### Computed band gap and formation energy for crystals that contain magnesium

The following table holds 14 crystals that contain magnesium together with their band gap and formation energy, all calculated by me with PBEsol in ABINIT 10.8.3.

\begin{tabular}{lrrr}
\hline
crystal & structure & band gap (eV) & formation energy (eV/atom) \\
\hline
MgCuO2 & P-6m2 & 0.00 & -1.603 \\
Y2Mg & R32 & 0.00 & 0.036 \\
NaMg2 & Cmcm & 0.00 & 0.091 \\
MgSO & R3m & 0.00 & -1.264 \\
MgVPBr & Pmm2 & 0.00 & -0.307 \\
MgRh & CsCl type & 0.00 & -0.380 \\
MgTiAu2Ge2 & R3m & 0.17 & -0.367 \\
Mg2Zn3O5 & Imm2 & 1.41 & -1.937 \\
MgZn3Se4 & Cm & 1.45 & -0.786 \\
Mg2TeSe & Pmn2\_1 & 1.89 & -1.005 \\
MgSe & zinc blende & 2.52 & -1.210 \\
MgAl4CdO8 & F-43m & 3.62 & -2.778 \\
Mg4SiGeO8 & F-43m & 3.92 & -2.614 \\
CaMgO2 & R-3m & 4.33 & -2.834 \\
\hline
\end{tabular}

The formation energy and the band gap tend to move in opposite directions: where the formation energy is higher, the band gap is mostly smaller. One counterexample is MgZn3Se4 compared with MgCuO2. Its formation energy is higher (-0.786 eV/atom versus -1.603 eV/atom), while its band gap is larger (1.45 eV versus 0.00 eV). The mean band gap is 2.21 eV among the 6 crystals that contain oxygen and 0.75 eV among the others. With PBEsol, calculated band gaps usually come out smaller than measured values.